Table of defect formation energy, outward shift of the neighbours and maximum shift of a host atom for indium vacancies

Below are 10 indium vacancies with their defect formation energy, outward shift of the neighbours and maximum shift of a host atom. All values were calculated with PBEsol using GPAW.

| crystal | crystal structure | defect | defect formation energy (eV) | mean outward shift of neighbours (Å) | max. shift of a host atom (Å) |
|---|---|---|---|---|---|
| AlInP2 | P-4m2 | In vacancy, cell of 31 atoms | 4.3 | -0.2 | 0.33 |
| In4AsP3 | R3m | In vacancy (site 3 of 4), +1% biaxial strain in the (0001) plane, cell of 31 atoms | 4.0 | -0.2 | 0.52 |
| Y3InC | Pm-3m | In vacancy, cell of 34 atoms | 3.8 | 0.1 | 0.08 |
| InS | Pnnm | In vacancy, cell of 31 atoms | 3.3 | 0.2 | 0.46 |
| GaInAs2 | P-4m2 | In vacancy, cell of 31 atoms | 3.1 | -0.4 | 0.41 |
| Hf2InC | P6_3/mmc | In vacancy, cell of 31 atoms | 3.0 | 0.0 | 0.03 |
| Ga3In2As5 | Imm2 | In vacancy, cell of 29 atoms | 3.0 | -0.4 | 0.50 |
| InCuSeS | Pmm2 | In vacancy, cell of 31 atoms | 2.6 | -0.2 | 0.29 |
| Zn2In2S5 | – | In vacancy (4-fold site), sheet, cell of 35 atoms | 1.8 | -0.3 | 0.45 |
| MgIn2 | I4/mmm | In vacancy, cell of 26 atoms | 0.4 | 0.0 | 0.11 |

The maximum shift of a host atom doesn't follow the defect formation energy in any obvious pattern across this table.

Defects are treated as neutral here, and the energies are for atoms exchanged with the pure elements.